Films with (100) faces and their work function and net spin moment per atom

Calculations with r2SCAN in the unnamed plane-wave code provided the work function and net spin moment per atom for the 11 films with (100) faces in the following table. Structural relaxation preceded the calculations and was done with PBE.

| crystal | crystal structure | film | work function (eV) | net moment per atom (μB) |
|---|---|---|---|---|
| Ni3Pt(100) | C2/m | 12.7 Å | 4.96 | 0.7 |
| VO2(100) | C2/m | 11.5 Å | 4.92 | 0.3 |
| Co2Cu(100) | I4/mmm | 6.4 Å | 4.38 | 1.3 |
| Mn2SiGe(100) | P2_1 | 4.6 Å | 4.33 | 1.5 |
| Mn2AlSb(100) | – | 10 Å, Sb at the surface | 4.29 | 1.6 |
| Fe2CoNi(100) | Imm2 | 4.9 Å | 4.24 | 2.1 |
| Fe7Ru2C3(100) | – | 8 Å, Ru at the surface | 4.24 | 1.6 |
| Mn2AlAs(100) | P2_1 | 4.7 Å | 4.22 | 1.7 |
| GdPd2P2(100) | I4/mmm | 6.2 Å | 4.17 | 1.5 |
| GdPdRuSi2(100) | I-4m2 | 6.1 Å | 4.12 | 1.5 |
| LiLaVO4(100) | P4/nmm | 3.8 Å | 2.66 | 0.1 |

In this set of crystals, the work function does not follow the net spin moment per atom in any clear way. Among these crystals, the largest net spin moment per atom belongs to Fe2CoNi(100), at 2.1 μB, and the smallest to LiLaVO4(100), at 0.1 μB.